Below are band gaps of 8 crystals that contain bismuth. We calculated them with GPAW at the PW91 level. The geometries come from an earlier relaxation with rev-vdW-DF2. The mean atomic mass follows directly from each formula.

| crystal | mean atomic mass (u) | band gap (eV) |
|---|---|---|
| Bi2TeO2 (R3m) | 116 | 0.24 |
| GeSnBi4Te8 (C2/m) | 146 | 0.46 |
| TaPb2BiO6 (Pmm2) | 90 | 1.39 |
| RuBiO3 (P4mm) | 72 | 0.00 |
| BiFeO3 (P4mm) | 63 | 0.58 |
| Bi2SO2 (R3m) | 96 | 1.10 |
| Bi2SeO2 (R3m) | 106 | 1.25 |
| GeBi2Sb2Te7 (P-3m1) | 136 | 0.25 |

The table shows no clear link between mean atomic mass and band gap. One element moves down its group in Bi2SO2 1.10 eV, Bi2SeO2 1.25 eV, Bi2TeO2 0.24 eV. The band gap does not follow this in a single direction. The largest band gap in the table belongs to TaPb2BiO6, at 1.39 eV. The smallest belongs to RuBiO3, at 0.00 eV. The mean band gap is 0.32 eV for the 3 crystals that contain tellurium. It is 0.86 eV for all other entries.